**Density and minimum optical phonon frequency across a set of crystals that contain copper**

We take 13 crystals that contain copper and compare their density and minimum optical phonon frequency, calculated with LDA using Quantum ESPRESSO.

<table>
<tr><th>crystal</th><th>density (g/cm³)</th><th>min. optical phonon at Γ (cm⁻¹)</th></tr>
<tr><td>AlCuIr (half-Heusler)</td><td>10.792</td><td>187.6</td></tr>
<tr><td>TiAlCuIr (F-43m)</td><td>10.241</td><td>111.0</td></tr>
<tr><td>NiCu2 (fluorite)</td><td>8.208</td><td>197.8</td></tr>
<tr><td>AlCuRu (half-Heusler)</td><td>7.402</td><td>228.7</td></tr>
<tr><td>Al2CuRh (Heusler)</td><td>7.175</td><td>137.4</td></tr>
<tr><td>AlCuAg (half-Heusler)</td><td>6.885</td><td>182.8</td></tr>
<tr><td>ScCuSn (half-Heusler)</td><td>6.749</td><td>194.7</td></tr>
<tr><td>Cu2HgSiSe4 (I-42m)</td><td>6.521</td><td>35.8</td></tr>
<tr><td>AlCuGe (half-Heusler)</td><td>5.648</td><td>121.8</td></tr>
<tr><td>Cu2HgSiS4 (I-42m)</td><td>5.514</td><td>45.9</td></tr>
<tr><td>Li2CuAs (Heusler)</td><td>5.106</td><td>73.1</td></tr>
<tr><td>ScAlCu2O4 (P-3m1)</td><td>5.015</td><td>59.8</td></tr>
<tr><td>CuScO2 (P6_3/mmc)</td><td>4.803</td><td>48.7</td></tr>
</table>

- A higher density usually comes with a higher minimum optical phonon frequency here, with some exceptions.
- Compare TiAlCuIr and ScCuSn. The density of TiAlCuIr is higher (10.241 g/cm³ against 6.749 g/cm³), but its minimum optical phonon frequency is lower (111.0 cm⁻¹ against 194.7 cm⁻¹).
- AlCuIr and AlCuRu break the trend too: AlCuIr has the higher density, 10.792 g/cm³ against 7.402 g/cm³, yet its minimum optical phonon frequency is lower, 187.6 cm⁻¹ against 228.7 cm⁻¹.
- Split the table: the 3 crystals that contain scandium average 5.522 g/cm³ in density, the remaining ones 7.349 g/cm³.